We list 7 crystals that contain copper in the table below. Each row shows the elastic constant C33, volume per atom and Poisson's ratio of one crystal. These values were computed with MACE-MPA-0 in MACE 0.3.16.

```
crystal             C33 (GPa)  volume per atom (Å³)  Poisson's ratio
MnCuHg2 (P4/mmm)         92.4                 17.66             0.39
CuAu (P4/mmm)           141.3                 15.11             0.38
Ta3Co2Cu (P4/mmm)       212.5                 14.47             0.37
NbCo2Cu (P4/mmm)        322.4                 12.99             0.38
ZrZnCu2Se4 (I-42m)       66.8                 23.91             0.42
InNiCuAg (P4/mmm)       108.1                 15.32             0.38
La2GaCu (P4/mmm)         63.9                 25.51             0.31
```

Sorting the table by elastic constant C33 turns the order by volume per atom completely around. Among these crystals, the volume per atom is largest for La2GaCu (25.51 Å³). It is smallest for NbCo2Cu (12.99 Å³).